### Gap between filled and empty levels and outward shift of the neighbours across point defects in crystals that contain sulfur

Calculated gap between filled and empty levels and outward shift of the neighbours for 11 point defects in crystals that contain sulfur follow. Method: GFN1-xTB, program: tblite.

| crystal | crystal structure | defect | gap between filled and empty levels (eV) | mean outward shift of neighbours (Å) |
|---|---|---|---|---|
| NbSeS | – | S-on-Se antisite, sheet, cell of 36 atoms | 0.00 | -0.042 |
| PtS | P4_2/mmc | Pt vacancy, −0.75% biaxial strain in the (001) plane, cell of 31 atoms | 0.04 | -0.280 |
| TiSeS | – | Se-on-S antisite, sheet, cell of 36 atoms | 0.06 | 0.009 |
| W2Mo2SeS7 | Cm | S vacancy (site 4 of 7), cell of 23 atoms | 0.09 | -0.064 |
| W4SeS7 | Cm | W vacancy (site 4 of 4), cell of 23 atoms | 0.19 | -0.006 |
| W2MoSeS5 | – | W vacancy (next to 5 S and 1 Se), sheet, cell of 26 atoms | 0.30 | 0.010 |
| WSeS | P-6m2 | S vacancy (site 2 of 2), cell of 35 atoms | 0.50 | -0.108 |
| WMoS4 | – | S-on-W antisite, sheet, cell of 36 atoms | 0.51 | 0.027 |
| WS2 | – | S-on-W antisite, sheet, cell of 36 atoms | 0.60 | 0.014 |
| W2Se3S | P-6m2 | Se-on-S antisite, cell of 36 atoms | 0.92 | 0.036 |
| W4Se3S5 | Cm | Se-on-S antisite (site 5 of 5), cell of 24 atoms | 1.53 | 0.016 |

Of all entries, the Se-on-S antisite in W2Se3S shows the largest outward shift of the neighbours (0.036 Å) and the Pt vacancy in PtS the smallest (-0.280 Å). The table shows a tendency for outward shift of the neighbours to follow gap between filled and empty levels. Crystals with a larger gap between filled and empty levels mostly have a larger outward shift of the neighbours.

The S vacancy in WSeS and the Se-on-S antisite in TiSeS go against this tendency. The S vacancy in WSeS has the larger gap between filled and empty levels (0.50 eV against 0.06 eV), yet its outward shift of the neighbours is smaller: -0.108 Å against 0.009 Å. Averaged over the 8 crystals that contain tungsten, outward shift of the neighbours is -0.009 Å. Over the remaining crystals it is -0.104 Å.